The values in this table come from r2SCAN calculations in VASP and cover the net spin moments per atom of 20 crystals that contain fluorine. All calculations use structures relaxed beforehand with PBE+U. We take the mean atomic mass from the formula, not from the calculations.

```
crystal,structure,mean atomic mass (u),net moment per atom (μB)
RbKMnF4,P4/mmm,36,0.000
KFeF4,Cmcm,28,0.000
Mn3CoF8,P-4,31,0.000
FeNiO2F2,Pc,31,0.000
K3Fe2F7,I4/mmm,30,0.000
NaFe2F7,Cmmm,27,0.000
Cs3Ni2F9,P6_3/mmc,49,0.143
Na2VZnF7,Imma,27,0.182
LiZr2CoF11,C2/m,30,0.200
NiPd2F6,Cmce,43,0.222
Li2FeNiF7,Imma,24,0.273
Cs4SrNi3F12,R-3m,51,0.300
MgNiAgF6,P-31c,34,0.333
Sr4Co3F14,P-62m,38,0.429
CrCuF4,I4_1md,32,0.500
KZrMnF7,Cmcm,32,0.500
Cs2MnNi3F12,R-3m,40,0.500
MnB2O4F,P3_2,20,0.500
K3MnF5,P4/mbm,30,0.555
LiCr2F7,C2/c,24,0.600
```

In this table, the net spin moment per atom and the mean atomic mass show no clear relation. Among the 5 crystals that contain iron, the mean net spin moment per atom is 0.055 μB, against 0.331 μB for all other entries.